## Results for crystals of the WC type that contain oxygen: density, volume per atom and band gap

Below are density, volume per atom and band gap for 6 crystals of the WC type that contain oxygen. All numbers come from our own PBE calculations in the unnamed code.

| crystal | density (g/cm³) | volume per atom (Å³) | band gap (eV) |
|---|---|---|---|
| InO | 7.24 | 15.00 | 0.00 |
| MgO | 3.34 | 10.01 | 3.02 |
| SnO | 5.90 | 18.95 | 0.00 |
| SrO | 4.96 | 17.33 | 2.81 |
| IrO | 15.40 | 11.23 | 0.00 |
| CaO | 3.29 | 14.14 | 3.33 |

The band gap goes up and down along the group: MgO 3.02 eV, CaO 3.33 eV, SrO 2.81 eV. Only one element differs between neighbours. The density and the band gap tend to move in opposite directions: a higher density usually comes with a smaller band gap.